Quantum ESPRESSO 7.5 calculations at the PBE level were carried out for 8 films with (010) faces, and the resulting electron affinity and minimum direct gap are tabulated below.

| crystal | crystal structure | film | electron affinity (eV) | minimum direct gap (eV) |
|---|---|---|---|---|
| GeSnO4(010) | Pmn2_1 | 9.3 Å | 6.561 | 1.5 |
| ZnCd3Te2Se2(010) | Cm | 8.9 Å | 4.082 | 1.4 |
| Mg2CdHgTe4(010) | Cm | 4.7 Å | 3.537 | 2.1 |
| PbCO3(010) | Pnma | 10.5 Å | 3.278 | 3.4 |
| Sc3Al2N5(010) | Immm | 6.6 Å | 3.134 | 0.8 |
| La2ScInO6(010) | P2_1/c | 11.5 Å | 2.783 | 2.7 |
| Ca2HF3(010) | – | 8 Å, H at the surface | 2.177 | 3.7 |
| BaCl2(010) | Pnma | 4.7 Å | 2.116 | 5.7 |

- Where the minimum direct gap is larger, the electron affinity is, as a rule, smaller.
- Against this trend, the electron affinity of GeSnO4(010) (6.561 eV) is larger than that of Sc3Al2N5(010) (3.134 eV), even though the minimum direct gap of GeSnO4(010) (1.5 eV) is larger than that of Sc3Al2N5(010) (0.8 eV).
- When the 3 crystals that contain oxygen are taken separately, their mean electron affinity is 4.207 eV, against 3.009 eV for all others.